Below are the distance to the site's neighbours, substitution energy and maximum gap near the Fermi level of 14 point defects in crystals that contain sulfur, all computed with r2SCAN+D3(BJ) using the unnamed plane-wave code.

```
crystal    crystal structure                      defect  mean distance to neighbours (Å)  substitution energy (eV)  max. gap near the Fermi level (eV)
SiS2                    Ibam  In-doped, cell of 48 atoms                            2.449                      2.15                                 3.0
GaS                 P6_3/mmc  Te-doped, cell of 32 atoms                            2.587                      1.22                                 1.8
HfS2               CdI2 type  Rh-doped, cell of 27 atoms                            2.440                      5.10                                 1.4
Sc2S3                   Fddd  Br-doped, cell of 40 atoms                            2.789                      0.38                                 1.4
BiS2                    C2/m  Sb-doped, cell of 36 atoms                            2.710                      0.36                                 1.3
Cd4Te3S                 Pmm2  Al-doped, cell of 32 atoms                            2.639                      0.84                                 1.1
GeS2                P4_2/nmc  Br-doped, cell of 24 atoms                            2.567                      1.12                                 1.0
CuSbS2                  Pnma  Au-doped, cell of 32 atoms                            2.477                      1.09                                 1.0
In2S3                   R-3c  Br-doped, cell of 30 atoms                            2.940                      0.53                                 0.9
Mo3TeSeS4                 Cm   P-doped, cell of 45 atoms                            2.405                      1.70                                 0.8
NbS3                     P-1  Ta-doped, cell of 32 atoms                            2.543                      0.21                                 0.5
Sb2AsS2                 C2/m  Bi-doped, cell of 30 atoms                            2.858                      0.27                                 0.4
ZrTiSe2S2               P3m1  Br-doped, cell of 24 atoms                            2.709                     -0.20                                 0.3
CdHgTeS                P-4m2  As-doped, cell of 32 atoms                            2.570                      1.57                                 0.2
```

Where the distance to the site's neighbours is larger, the substitution energy is usually lower. Al-doped Cd4Te3S goes against this: its distance to the site's neighbours is larger than that of Ta-doped NbS3 (2.639 Å against 2.543 Å), yet its substitution energy is higher (0.84 eV against 0.21 eV). Each defect is neutral, and its energy counts atoms as exchanged with the pure elements.